### Elastic constant C11 and lattice parameter a, computed for crystals with the rock-salt structure

We calculated elastic constant C11 and lattice parameter a for 12 crystals with the rock-salt structure with PET-OMat-S, using UPET 0.3.1, and put the results in the table below.

\begin{tabular}{lrr}
\hline
crystal & C11 (GPa) & a (Å) \\
\hline
SnBi & 99.5 & 6.3549 \\
YBi & 119.5 & 6.3402 \\
CdTe & 78.9 & 6.1353 \\
CsF & 39.2 & 6.1179 \\
GeTe & 119.1 & 6.0010 \\
CrTe & 126.6 & 5.7290 \\
CeS & 205.9 & 5.6945 \\
YS & 216.4 & 5.5265 \\
AlAs & 148.1 & 5.3086 \\
SmO & 302.3 & 4.9585 \\
HfB & 353.6 & 4.8271 \\
FeO & 121.1 & 4.3919 \\
\hline
\end{tabular}

The range of lattice parameter a runs from 4.3919 Å for FeO up to 6.3549 Å for SnBi. Crystals with a larger lattice parameter a mostly have a lower elastic constant C11. One exception is YS against FeO: YS has the larger lattice parameter a (5.5265 Å versus 4.3919 Å), but its elastic constant C11 is higher, 216.4 GPa versus 121.1 GPa. There's a further exception with CsF and SnBi. The lattice parameter a of SnBi (6.3549 Å) is larger than that of CsF (6.1179 Å), and yet the elastic constant C11 of SnBi, 99.5 GPa, is higher than that of CsF, 39.2 GPa.